## A table of net spin moments per atom for crystals that contain aluminium

We report the net spin moments per atom of 13 crystals that contain aluminium, calculated at the LDA level with VASP 6.6.1. The mean atomic mass is not a calculated result but follows directly from the formula.

| crystal | structure | mean atomic mass (u) | net moment per atom (μB) |
|---|---|---|---|
| La2AlRuS6 | P4/mmm | 60 | 0.12 |
| Ti3Al | Fm-3m | 43 | 0.21 |
| CrAlFe2 | Heusler | 48 | 0.00 |
| Al2CoPt | Heusler | 77 | 0.17 |
| Al4Co3Ni | Im-3m | 43 | 0.00 |
| Mn2CrAlN | P4/mmm | 41 | 0.38 |
| AlNi2Ru | Heusler | 61 | 0.23 |
| Al2GaNi9 | P4/mmm | 54 | 0.08 |
| NbAlCo6 | P4/mmm | 59 | 0.15 |
| AlCo3 | Cu3Au type | 51 | 0.32 |
| V6AlSn | Pm-3 | 56 | 0.00 |
| Al2Co3Ir3 | P-6m2 | 101 | 0.22 |
| EuScAl8 | C2/m | 41 | 0.68 |

We find no clear connection between the mean atomic mass and the net spin moment per atom in this set.